**Substitution energy and maximum gap near the Fermi level of point defects in crystals that contain indium**

Below are calculated substitution energy and maximum gap near the Fermi level for 16 point defects in crystals that contain indium. Method: r2SCAN, program: VASP.

\begin{tabular}{lrrrr}
\hline
crystal & crystal structure & defect & substitution energy (eV) & max. gap near the Fermi level (eV) \\
\hline
In2S3 & R-3c & Y-doped, cell of 30 atoms & -3.878 & 1.2 \\
ScAlInN3 & P-3m1 & O-doped, cell of 48 atoms & -2.329 & 1.4 \\
Ga5In3N8 & P3m1 & Al-doped, cell of 48 atoms & -1.890 & 0.6 \\
BaIn2O4 & P2\_1/m & Si-doped, cell of 28 atoms & -0.130 & 2.4 \\
InP & wurtzite & Sb-doped, cell of 36 atoms & 0.621 & 0.9 \\
In3AgP2Se2 & P-4m2 & Te-doped, cell of 32 atoms & 0.838 & 0.2 \\
GaInAs2 & R3m & Cd-doped, cell of 28 atoms & 0.895 & 0.2 \\
InAgS2 & I-42d & Hg-doped, cell of 32 atoms & 1.036 & 0.6 \\
GaIn2AsP2 & Cm & Pb-doped, cell of 36 atoms & 1.694 & 0.4 \\
Ga4In3As2P5 & Cm & Si-doped, cell of 28 atoms & 1.758 & 1.0 \\
In2Se3 & – & As-doped, sheet, cell of 30 atoms & 1.936 & 0.7 \\
MgInAg2F7 & Imma & Cd-doped, cell of 44 atoms & 2.473 & 1.9 \\
In2O3 & R-3c & As-doped, cell of 30 atoms & 2.951 & 0.9 \\
InS & Pnnm & Zn-doped, cell of 32 atoms & 3.842 & 1.5 \\
AlIn3N4 & Pm & Zn-doped, cell of 32 atoms & 4.221 & 0.8 \\
InGaZnO4 & R3m & Ir-doped, cell of 28 atoms & 6.009 & 0.5 \\
\hline
\end{tabular}

Sorting by substitution energy tells little about maximum gap near the Fermi level. The two look unrelated in this set. Ir-doped InGaZnO4 has the highest substitution energy in the table at 6.009 eV, and Y-doped In2S3 the lowest at -3.878 eV. Note on the defects: they are neutral, and atoms are exchanged with the pure elements in the energies.